This table contains calculated electron affinity and band gap for 8 films with (11-20) faces. Method: HSE06@PBE. Program: GPAW 26.7.0. The calculations used structures previously relaxed with PBE.

| crystal | crystal structure | film | electron affinity (eV) | band gap (eV) |
|---|---|---|---|---|
| Ga2AsP(11-20) | R3m | 6.0 Å | 4.57 | 1.01 |
| Ga2CS(11-20) | R3m | 7.0 Å | 3.97 | 1.76 |
| Al2SbAs(11-20) | R3m | 4.2 Å | 3.40 | 2.34 |
| Mg2ZnTe2S(11-20) | P3m1 | 6.5 Å | 3.35 | 2.84 |
| Zn2SeS(11-20) | P3m1 | 5.9 Å | 3.34 | 3.45 |
| Pb2SeS(11-20) | R-3m | 8.6 Å | 3.31 | 1.85 |
| AlBPN(11-20) | P3m1 | 11.1 Å | 3.15 | 2.27 |
| Li3As(11-20) | P6/mmm | 9.0 Å | 2.78 | 1.72 |

The largest electron affinity in the table belongs to Ga2AsP(11-20) (4.57 eV), the smallest electron affinity to Li3As(11-20) (2.78 eV). No clear relation between band gap and electron affinity is seen in this table.